Density of states near the Fermi level and work function of films that contain tantalum

Calculated values of the density of states near the Fermi level and work function for 7 films that contain tantalum are collected in the table. The calculations used rev-vdW-DF2 in VASP. Before these calculations, the structures had been relaxed with another method, PBE.

| crystal | crystal structure | film | DOS within 0.2 eV of the Fermi level (states/eV per atom) | work function (eV) |
|---|---|---|---|---|
| ZrTaCN(11-20) | P3m1 | 9.4 Å | 0.4 | 3.97 |
| TiTaNbC3(010) | Imm2 | 4.4 Å | 0.5 | 3.76 |
| TaAl3(100) | I4/mmm | 7.7 Å | 0.5 | 4.55 |
| TaNiSi2(100) | Pmn2_1 | 6.1 Å | 0.6 | 4.67 |
| TaIrSi(010) | Pnma | 7.6 Å | 0.7 | 5.10 |
| TaNbAsP(010) | Imm2 | 5.1 Å | 1.0 | 4.67 |
| Ta2CoMo(110) | Heusler | 4.5 Å | 1.3 | 4.59 |

The work function ranges from 3.76 eV for TiTaNbC3(010) to 5.10 eV for TaIrSi(010). On the whole, the density of states near the Fermi level is higher where the work function is larger. Compare TaIrSi(010) with Ta2CoMo(110). The work function of TaIrSi(010) is larger (5.10 eV against 4.59 eV), while its density of states near the Fermi level is lower (0.7 states/eV per atom against 1.3 states/eV per atom). The work function of TaAl3(100) (4.55 eV) is close to that of Ta2CoMo(110) (4.59 eV). Their density of states near the Fermi level, however, differs clearly: 0.5 states/eV per atom for TaAl3(100), 1.3 states/eV per atom for Ta2CoMo(110).